Table of ionisation energy, electron affinity and band gap for sheets that contain sulfur

The values below were calculated, not measured. They cover ionisation energy, electron affinity and band gap for 11 sheets that contain sulfur and were obtained with PBE+D3(BJ) in GPAW.

| crystal | form | ionisation energy (eV) | electron affinity (eV) | band gap (eV) |
|---|---|---|---|---|
| PtS2 | 3 layers | 5.4 | 4.870 | 0.532 |
| GeS2 | 2 layers | 5.6 | 4.378 | 1.251 |
| GeSeS | single layer | 5.7 | 5.635 | 0.000 |
| Cu2WS4 | 2 layers | 5.7 | 4.182 | 1.518 |
| W3MoS8 | single layer | 5.8 | 3.932 | 1.821 |
| TaIrS4 | single layer | 5.8 | 5.350 | 0.456 |
| VS2 | single layer | 5.9 | 5.902 | 0.000 |
| HfPtS4 | single layer | 6.0 | 5.172 | 0.824 |
| Pd3P2S8 | 2 layers | 6.3 | 4.684 | 1.567 |
| ZrHf4S10 | single layer | 6.3 | 5.204 | 1.144 |
| Li3AlGa2S6 | single layer | 7.0 | 4.230 | 2.760 |

The electron affinity was almost equal for Cu2WS4 and Li3AlGa2S6, at 4.182 eV and 4.230 eV, while the band gap differed clearly, at 1.518 eV and 2.760 eV. Where the electron affinity was larger, the band gap was mostly smaller. The comparison of ZrHf4S10 with PtS2 ran the other way. With 5.204 eV against 4.870 eV, ZrHf4S10 had the larger electron affinity, yet its band gap of 1.144 eV was larger than the 0.532 eV of PtS2.